**Calculated minimum direct gaps of crystals of four elements**

Calculated values of minimum direct gaps are reported here for 14 crystals of four elements. They were obtained with GPAW 26.7.0 at the PBE level. All calculations used structures that had been relaxed beforehand with PBE+D3(BJ). Unlike the other columns, the mean atomic mass is obtained from the formula alone and not from the calculations.

```
crystal            minimum direct gap (eV)  mean atomic mass (u)
HfSnSe3S (P3m1)                       1.18                    94
ZrSn3Se4S4 (P3m1)                     0.90                    74
GaInSeS (P-3m1)                       0.64                    74
InSbPN (P3m1)                         0.32                    70
PtSnSeS3 (P3m1)                       1.29                    81
NaLiNb2Br12 (Pc)                      1.45                    73
LiAs2HO6 (R32)                        0.94                    25
PtSnSe2S2 (C2/m)                      0.93                    89
ZrHfSe2S2 (Cm)                        0.45                    82
In4TeSe2S (P3m1)                      0.22                    97
WMoTeSe3 (P3m1)                       0.96                   107
Al4TeSe2S (P3m1)                      1.24                    53
CaLi2ZrO4 (P-3m1)                     0.45                    26
PtSnSe2S2 (P3m1)                      1.10                    89
```

Within this set, the minimum direct gap shows no systematic dependence on the mean atomic mass. Averaged over the 3 crystals that contain indium, the minimum direct gap is 0.39 eV. For the other crystals the average is 0.99 eV.